**A table of crystals of space group Fmm2 that contain fluorine: lattice parameter a and lattice parameter b**

The table brings together 6 crystals of space group Fmm2 that contain fluorine and their lattice parameter a and lattice parameter b, every figure the result of a calculation with PBEsol, run in the unnamed code.

| crystal | a (Å) | b (Å) |
|---|---|---|
| Cs2PtI3F3 | 8.8957 | 11.2765 |
| Cd3BrCl3F2 | 8.4526 | 10.9859 |
| Cd3Br3ClF2 | 8.4640 | 10.8812 |
| Cs2PtBr3F3 | 9.5106 | 10.5215 |
| Cs2PtCl3F3 | 9.2650 | 10.2031 |
| Cs2PtH3F3 | 8.4282 | 9.1420 |

The lattice parameter a and the lattice parameter b show no clear relation to each other here. The lattice parameter a spans the range from 8.4282 Å for Cs2PtH3F3 to 9.5106 Å for Cs2PtBr3F3. Down the group, in Cs2PtCl3F3 9.2650 Å, Cs2PtBr3F3 9.5106 Å, Cs2PtI3F3 8.8957 Å, the lattice parameter a rises and falls rather than following a steady course.